The table below lists elastic constant C13, Debye temperature, elastic constant C12 and minimum optical phonon frequency for 8 crystals of space group I4_1/a, all calculated with PBEsol in VASP 6.6.1.

| crystal | C13 (GPa) | elastic Debye temperature (K) | C12 (GPa) | min. optical phonon at Γ (cm⁻¹) |
|---|---|---|---|---|
| Li4AsH | 18.1 | 320 | 23.24 | 65.9 |
| SrWS4 | 28.8 | 185 | 30.48 | 18.9 |
| BaMoO4 | 45.4 | 294 | 57.61 | 74.1 |
| SrMoO4 | 46.1 | 363 | 61.89 | 90.1 |
| CaMoO4 | 49.2 | 413 | 65.42 | 103.0 |
| CaSeO4 | 53.2 | 454 | 68.88 | 141.6 |
| LaAsO4 | 98.0 | 421 | 118.93 | 112.6 |
| ZrSiO4 | 153.8 | 717 | 193.23 | 197.8 |

In most cases a higher minimum optical phonon frequency goes along with a higher Debye temperature. BaMoO4 goes against this: its minimum optical phonon frequency is higher than that of Li4AsH (74.1 cm⁻¹ against 65.9 cm⁻¹), yet its Debye temperature is lower (294 K against 320 K).